Here we collect 10 crystals of space group Pm that contain gallium. For each one the table gives the lattice parameter b, volume per atom, band gap and density, calculated with PBE using the unnamed code.

| crystal | b (Å) | volume per atom (Å³) | band gap (eV) | density (g/cm³) |
|---|---|---|---|---|
| AlGa4In3Sb8 | 4.502 | 32.371 | 0.000 | 5.2 |
| AlGa4In3As8 | 4.172 | 25.795 | 0.000 | 5.0 |
| Al3Ga3CoNiPt2 | 4.141 | 15.250 | 0.000 | 8.7 |
| Ga4SbAsP2 | 4.062 | 23.791 | 0.000 | 4.7 |
| AlGa4In3P8 | 4.007 | 22.840 | 1.008 | 4.1 |
| Al7Ga2InP10 | 3.926 | 21.377 | 1.486 | 2.9 |
| YAlGa2N4 | 3.336 | 13.001 | 1.642 | 5.0 |
| AlGa4In3N8 | 3.323 | 13.107 | 0.629 | 6.0 |
| GaIn2BN4 | 3.317 | 12.360 | 0.464 | 6.1 |
| Zr3TiAl3Ga | 3.004 | 18.468 | 0.000 | 5.3 |

AlGa4In3Sb8 comes out on top in lattice parameter b, at 4.502 Å, while Zr3TiAl3Ga sits at the bottom with 3.004 Å. If you compare pairs of crystals, the one with the larger lattice parameter b mostly also has the larger volume per atom. Not every pair follows this. For YAlGa2N4 the lattice parameter b is 3.336 Å and the volume per atom is 13.001 Å³. For Zr3TiAl3Ga they are 3.004 Å and 18.468 Å³. So the larger lattice parameter b here comes with the smaller volume per atom. Crystals that contain nitrogen (3 of them) have a mean lattice parameter b of 3.325 Å, whereas the other crystals average 3.973 Å. As a rule, PBE underestimates band gaps relative to measurement.